The values in the following table, the formation energy and band gap of 9 crystals that contain oxygen, were obtained from MS2 calculations in VASP 6.6.1.

| crystal | structure | formation energy (eV/atom) | band gap (eV) |
|---|---|---|---|
| BaMoO3 | cubic perovskite | −2.55 | 0.00 |
| AlInO3 | cubic perovskite | −2.06 | 0.00 |
| SrGeO3 | cubic perovskite | −2.39 | 0.26 |
| TaVO5 | P2/m | −2.55 | 0.40 |
| HfPbO3 | P4mm | −2.70 | 2.22 |
| NaTaO3 | cubic perovskite | −2.74 | 2.45 |
| YAlO3 | cubic perovskite | −3.46 | 3.19 |
| ZrHf2TiO8 | P-42m | −3.55 | 3.72 |
| Hf2SiSnO8 | P2 | −2.96 | 4.14 |

The mean band gap is 3.36 eV for the 3 crystals that contain hafnium and 1.05 eV for those that do not. The band gap and the formation energy largely run against each other: a larger band gap usually comes with a lower formation energy. Not every pair fits, however. Compared with BaMoO3, SrGeO3 has the larger band gap, 0.26 eV against 0.00 eV, and still its formation energy of −2.39 eV/atom is higher than the −2.55 eV/atom of BaMoO3.